None of the numbers below were measured. The Debye temperature, elastic constant C11 and Poisson's ratio of these 11 crystals of space group R3 were calculated with CHGNet 0.3.0 in the chgnet package.

```
crystal    elastic Debye temperature (K)  C11 (GPa)  Poisson's ratio
Hf2FeNiO6                            354     228.37             0.34
AlFe2BiO6                            388     220.51             0.35
Sc2TiBiO6                            351     182.00             0.37
Ti2FeNiO6                            463     227.72             0.35
Mg2TaMoO6                            425     187.55             0.32
VIr3O6                               286     284.84             0.40
TiAl2BiO6                            402     178.19             0.31
Ti2MnSnO6                            410     204.92             0.34
CrFe3O6                              503     218.10             0.32
Mn2InBiO6                            305     163.40             0.35
Fe3TeO6                              321     175.40             0.39
```

VIr3O6 has the highest Poisson's ratio in the table, at 0.40, and TiAl2BiO6 the lowest, at 0.31. Look down the table and a trend appears: crystals whose Poisson's ratio is higher usually have a Debye temperature that is lower. The trend does not hold for Ti2FeNiO6 and TiAl2BiO6. With 0.35 against 0.31, Ti2FeNiO6 is the one whose Poisson's ratio is higher, but its Debye temperature is higher (463 K against 402 K).